Calculated bulk modulus, Young's modulus and transverse speed of sound of crystals of three elements

We calculated the bulk modulus, Young's modulus and transverse speed of sound of 12 crystals of three elements with EAM, using LAMMPS, and collected the results in this table.

```
crystal    structure  bulk modulus (GPa)  Young's modulus (GPa)  transverse speed of sound (km/s)
CoNi2Cu         P3m1                 149                  177.4                               2.8
Ti2NiW        P4/mmm                 163                  171.7                               2.7
Fe2Co3Ni3     Pmc2_1                 160                  161.4                               2.6
Fe2Co2Pd         R3m                 149                  132.6                               2.3
Fe2NiPd5      I4/mmm                 184                  152.1                               2.3
Co2CuAg         P3m1                 137                  110.4                               2.1
AlCuPt2        I-4m2                 209                  165.5                               2.1
FeNi2Pt         R-3m                 162                  140.6                               2.0
Fe3Ni2Pt        C2/m                 162                  127.2                               2.0
Fe2CoAu         Pmmm                 147                  112.9                               1.9
Ta8CoNi3        P422                 164                  136.4                               1.8
NiCu2Ag         P2/m                 114                   63.8                               1.6
```

The Young's modulus and the transverse speed of sound mostly move together, so a higher Young's modulus usually means a higher transverse speed of sound. Compare Ta8CoNi3 with Co2CuAg. Although the Young's modulus of Ta8CoNi3 is higher (136.4 GPa against 110.4 GPa), its transverse speed of sound is lower, at 1.8 km/s against 2.1 km/s. AlCuPt2 and Fe2Co2Pd also go against the trend. AlCuPt2 has the higher Young's modulus (165.5 GPa against 132.6 GPa), yet its transverse speed of sound is lower (2.1 km/s against 2.3 km/s). At 177.4 GPa, the Young's modulus of CoNi2Cu is the highest Young's modulus here. The lowest Young's modulus is that of NiCu2Ag, at 63.8 GPa.